Calculations with PBE+D3(BJ) in VASP 6.6.1 gave the change in volume per atom, distance to the site's neighbours and substitution energy of 12 tin-doped crystals that contain sulfur, which the table reports.

| crystal | crystal structure | defect | change in volume (%) | mean distance to neighbours (Å) | substitution energy (eV) |
|---|---|---|---|---|---|
| VBiS4 | P-6m2 | Sn-doped, cell of 24 atoms | -3.530 | 2.5810 | -1.0 |
| Sb2TeSeS | R3m | Sn-doped, cell of 35 atoms | -0.493 | 2.7226 | -0.2 |
| Al2Cu2Bi2S3Cl8 | P6_3/m | Sn-doped, cell of 34 atoms | -0.214 | 2.8240 | 0.1 |
| Bi2Sb2Te3S3 | R3m | Sn-doped, cell of 30 atoms | -1.091 | 2.8226 | 0.2 |
| Ga2In2Se3S | P3m1 | Sn-doped, cell of 32 atoms | 0.798 | 2.6680 | 1.2 |
| Al4Te2SeS | P3m1 | Sn-doped, cell of 32 atoms | 0.802 | 2.6872 | 1.3 |
| Al4TeSeS2 | P3m1 | Sn-doped, cell of 32 atoms | -0.346 | 2.7599 | 1.6 |
| Al2SeS | P-6m2 | Sn-doped, cell of 32 atoms | 0.511 | 2.5817 | 1.7 |
| TiMoTe2S2 | P3m1 | Sn-doped, cell of 24 atoms | 2.654 | 2.5325 | 3.2 |
| HfSeS | P-3m1 | Sn-doped, cell of 36 atoms | 0.932 | 2.7137 | 3.5 |
| LiTi3S6 | P-3m1 | Sn-doped, cell of 30 atoms | 3.677 | 2.5751 | 3.7 |
| MoSeS | C2/m | Sn-doped, cell of 24 atoms | 3.585 | 2.6003 | 4.8 |

The change in volume per atom is largest for Sn-doped LiTi3S6, at 3.677 %, and smallest for Sn-doped VBiS4, at -3.530 %. Crystals with a higher substitution energy tend to have a larger change in volume per atom.

Compared with Sn-doped Ga2In2Se3S, Sn-doped Al4TeSeS2 has a higher substitution energy (1.6 eV against 1.2 eV) but a change in volume per atom that is smaller (-0.346 % against 0.798 %). This pair runs against the tendency. Splitting the table gives 3 crystals that contain bismuth, with a mean change in volume per atom of -1.612 %. The other crystals average 1.347 %.

Only neutral defects are considered. Atoms removed or added are exchanged with the pure elements.